## Worked example with crystals of space group P-3m1: density, volume per atom and minimum direct gap

Here we look at 9 crystals of space group P-3m1. For each one, the table gives the density, volume per atom and minimum direct gap as calculated with PBEsol using VASP 6.6.1.

```
crystal   density (g/cm³)  volume per atom (Å³)  minimum direct gap (eV)
Th2ZrO6               9.1                 13.19                      3.9
CsAu3Se2              8.3                 29.56                      1.8
Ge2PbTe3              7.2                 28.28                      0.4
Ce2TiO6               6.6                 11.78                      1.1
SrAg2Se2              6.5                 23.75                      0.4
Ca2MgTe3              4.6                 29.37                      2.4
BaMg2N2               4.6                 15.51                      1.3
Sc3GaN4               4.3                 12.67                      1.5
Al2O3                 3.4                  9.85                      4.6
```

On average, the minimum direct gap is 3.2 eV for the 3 crystals that contain oxygen and 1.3 eV for the remaining ones. Within this table, knowing the volume per atom of a crystal does not help to predict its minimum direct gap in any clear way.